## Computed volume per atom, effective electron mass and band gap of crystals of space group R3

For 8 crystals of space group R3, the table reports the volume per atom, effective electron mass and band gap. These are calculated values: SIESTA 5.4.2 was used with PBE throughout. The column with the mean atomic mass is derived from the formula of each crystal rather than calculated.

| crystal | volume per atom (Å³) | electron mass (mₑ) | band gap (eV) | mean atomic mass (u) |
|---|---|---|---|---|
| AlBi3O6 | 14.81 | 1.52 | 2.19 | 74.99 |
| TiZnSb2S6 | 22.29 | 0.72 | 0.80 | 54.91 |
| Na2TaNbSe6 | 25.59 | 0.55 | 0.69 | 79.37 |
| Y3AlO6 | 12.92 | 0.52 | 4.55 | 38.97 |
| MgHf2ZnO6 | 11.82 | 0.44 | 4.14 | 54.27 |
| MgTiCdSnO6 | 12.18 | 0.38 | 2.30 | 39.93 |
| YAlIn2O6 | 12.54 | 0.29 | 2.05 | 44.15 |
| LuAl2GaS6 | 19.65 | 0.26 | 1.75 | 49.10 |

The band gap and the volume per atom tend to run in opposite directions here: a larger band gap usually comes with a smaller volume per atom. Compare Y3AlO6 with MgTiCdSnO6. Although Y3AlO6 has the larger band gap (4.55 eV, against 2.30 eV for MgTiCdSnO6), its volume per atom of 12.92 Å³ is larger than the 12.18 Å³ of MgTiCdSnO6. If the table is split into the 5 crystals that contain oxygen and the rest, the mean band gap is 3.05 eV for the first group and 1.08 eV for the second. The band gap ranges from 0.69 eV for Na2TaNbSe6 to 4.55 eV for Y3AlO6.